### Calculated formation energy and density for crystals that contain thallium

Below you'll find 17 crystals that contain thallium with their formation energy and density. These are calculated values. The method was PET-MAD-S 1.6, run in UPET 0.3.1. Calculations like these do not show whether all of these crystals can be made. Some of them exist only on paper.

| crystal | formation energy (eV/atom) | density (g/cm³) |
|---|---|---|
| NbTlSi2 (P6_3mc) | 0.312 | 7.363 |
| Tl2CdSnTe4 (I-42m) | -0.418 | 7.044 |
| TlAuP2 (R3m) | 0.267 | 8.057 |
| TlPbI3 (Pnma) | -0.919 | 6.306 |
| Mg2GaTl (F-43m) | 0.091 | 5.870 |
| Tl3S3N (R3m) | 0.012 | 7.016 |
| TlPbCl3 (Pnma) | -1.342 | 5.773 |
| TlCu2Se2 (I4/mmm) | -0.316 | 7.659 |
| InTlS2 (I4/mcm) | -0.717 | 6.085 |
| Ga2In3Tl3C6 (Pm) | 1.076 | 8.089 |
| TlPbBr3 (Pnma) | -1.174 | 6.371 |
| Tl4TeSeC2 (R3m) | 0.728 | 8.421 |
| RbTlPb2I6 (P4/mmm) | -1.003 | 4.889 |
| InTlAs2 (P4/mmm) | 0.088 | 7.631 |
| Mg10GaTl (C2) | -0.022 | 3.239 |
| KTlPb2I6 (P4/mmm) | -0.977 | 4.746 |
| InTlSe2 (R3m) | -0.658 | 7.275 |

- Crystals with a higher formation energy mostly have a higher density as well. It is a tendency, not a strict rule.
- Compare Mg10GaTl with TlPbBr3. Mg10GaTl has the higher formation energy of the two, -0.022 eV/atom against -1.174 eV/atom. Its density is still lower, 3.239 g/cm³ against 6.371 g/cm³.
- Mg2GaTl and InTlSe2 also go against the tendency. With 0.091 eV/atom against -0.658 eV/atom, Mg2GaTl has the higher formation energy. Its density of 5.870 g/cm³ is still lower than the 7.275 g/cm³ of InTlSe2.
- In the series TlPbCl3 5.773 g/cm³, TlPbBr3 6.371 g/cm³, TlPbI3 6.306 g/cm³, one element moves down its group. The density goes up at some steps and down at others.
- The density of Tl4TeSeC2 is the highest here, 8.421 g/cm³. The density of Mg10GaTl is the lowest, 3.239 g/cm³.